Density of states near the Fermi level and defect formation energy for point defects in crystals that contain tungsten

7 point defects in crystals that contain tungsten, density of states near the Fermi level and defect formation energy. All values calculated with r2SCAN in GPAW 26.7.0.

| crystal | crystal structure | defect | DOS within 0.4 eV of the Fermi level (states/eV per atom) | defect formation energy (eV) |
|---|---|---|---|---|
| NbW4 | I4/mmm | Nb-on-W antisite (next to 4 Nb and 4 W), cell of 25 atoms | 0.40 | 0.167 |
| Ta2W | P4/mmm | Ta vacancy (next to 8 W), cell of 23 atoms | 0.98 | 5.159 |
| WB2 | P6_3/mmc | B vacancy (site 2 of 3), cell of 47 atoms | 0.27 | -0.612 |
| Nb2W2Mo | I4/mmm | W-on-Mo antisite, cell of 25 atoms | 0.51 | 0.201 |
| TiAl6W | C2/m | Ti-on-Al antisite (next to 8 Al, 2 Ti and 2 W), cell of 24 atoms | 0.30 | 0.056 |
| WMo | CsCl type | W vacancy, cell of 31 atoms | 0.53 | 3.362 |
| TaW2N3 | R32 | Ta vacancy, cell of 23 atoms | 0.30 | -0.466 |

Density of states near the Fermi level ranges from 0.27 states/eV per atom for the B vacancy in WB2 to 0.98 states/eV per atom for the Ta vacancy in Ta2W. Crystals with a higher density of states near the Fermi level mostly have a higher defect formation energy as well. The defects are neutral. Energies refer to atoms exchanged with the pure elements.